### Volume per atom, minimum direct gap and density of crystals that contain titanium

I calculated the volume per atom, minimum direct gap and density of 13 crystals that contain titanium with optB88-vdW, using VASP 6.6.1, and collected the results in the following table.

| crystal | structure | volume per atom (Å³) | minimum direct gap (eV) | density (g/cm³) |
|---|---|---|---|---|
| MgTiO3 | R3c | 10.35 | 3.49 | 3.86 |
| CaTiO3 | R3c | 11.49 | 2.88 | 3.93 |
| NaLaTi2O6 | P4/mmm | 11.84 | 2.14 | 4.96 |
| SrTiO3 | R3c | 12.13 | 2.05 | 5.03 |
| SrTiO3 | cubic perovskite | 12.09 | 2.19 | 5.04 |
| BaTiO3 | Amm2 | 13.26 | 2.60 | 5.84 |
| CdTiO3 | R3c | 11.55 | 2.45 | 5.99 |
| Ba2ZrTiO6 | P4/mmm | 14.08 | 1.96 | 6.01 |
| Zr2HfTiO8 | P-42m | 10.97 | 3.36 | 6.77 |
| Ba2HfTiO6 | P4/mmm | 13.89 | 1.94 | 7.14 |
| TiCoSb | half-Heusler | 17.00 | 1.69 | 7.44 |
| PbTiO3 | P4mm | 12.98 | 2.38 | 7.76 |
| Hf3TiO8 | P-43m | 10.77 | 3.41 | 9.14 |

- Of all the crystals in the table, TiCoSb had the largest volume per atom (17.00 Å³), and MgTiO3 had the smallest volume per atom (10.35 Å³).
- Crystals with a larger volume per atom tended to have a smaller minimum direct gap.
- The trend was broken by BaTiO3 and NaLaTi2O6: although the volume per atom of BaTiO3 (13.26 Å³) was larger than that of NaLaTi2O6 (11.84 Å³), its minimum direct gap (2.60 eV) was larger than that of NaLaTi2O6 (2.14 eV).
- In the series MgTiO3 10.35 Å³, CaTiO3 11.49 Å³, SrTiO3 (R3c) 12.13 Å³, only one element changed, moving down a group of the periodic table, and the volume per atom increased at every step.
- Averaged over the 3 crystals that contain barium, the volume per atom was 13.74 Å³. For the other crystals it was 12.12 Å³.